Calculated band gap, density and width of the top valence band of crystals that contain iodine

The 6 crystals that contain iodine in the table below are compared by their band gap, density and width of the top valence band, which were computed with the unnamed code at the r2SCAN+rVV10 level.

```
crystal,structure,band gap (eV),density (g/cm³),top valence band width (eV)
HgI2,2H-MoS2 type,0.66,7.0,0.53
CrI3,BiI3 type,1.32,5.3,0.62
CuI,P4/nmm,2.01,6.1,1.14
CuI,P-3m1,2.09,6.0,0.72
PbI2,CdI2 type,2.58,6.0,0.92
CdI2,CdI2 type,2.76,5.7,1.12
```

Of all the crystals in the table, CdI2 has the largest band gap at 2.76 eV, while HgI2 has the smallest band gap at 0.66 eV. The band gap and the width of the top valence band appear to be linked, since a larger band gap generally comes with a larger width of the top valence band in this set. When PbI2 and CuI (P4/nmm) are compared, the tendency is reversed: PbI2 has the larger band gap, 2.58 eV against 2.01 eV, yet its width of the top valence band is smaller, 0.92 eV against 1.14 eV.